The following table gathers calculated values of the shear modulus and Debye temperature for 11 crystals that contain niobium. All of them come from PET-MAD-S 1.6+D3(BJ) calculations carried out in UPET.

```
crystal     structure  shear modulus (GPa)  elastic Debye temperature (K)
NbVO5          Pmn2_1                   40                            447
ScNbF8           Amm2                   34                            419
Ta2Nb4AsP5       Imm2                  101                            456
TaNbBi2          Imm2                   68                            271
NbAg3S4         P-43m                   13                            198
Nb4As3P            C2                   95                            452
NbGaF8           Cmmm                   34                            400
TaNbP2             P1                  103                            449
TaNbN2           Imm2                  231                            662
Li2NbAgS4       P-42m                    9                            208
NbInF8           Amm2                   32                            364
```

In this set, no crystal exceeds TaNbN2 in shear modulus (231 GPa), and none falls below Li2NbAgS4 (9 GPa). The shear modulus and the Debye temperature broadly go together: where the shear modulus is higher, the Debye temperature is usually higher as well. A counterexample is provided by TaNbBi2 and ScNbF8. With a shear modulus of 68 GPa, TaNbBi2 lies above ScNbF8 at 34 GPa, but its Debye temperature, at 271 K, is lower than the 419 K found for ScNbF8.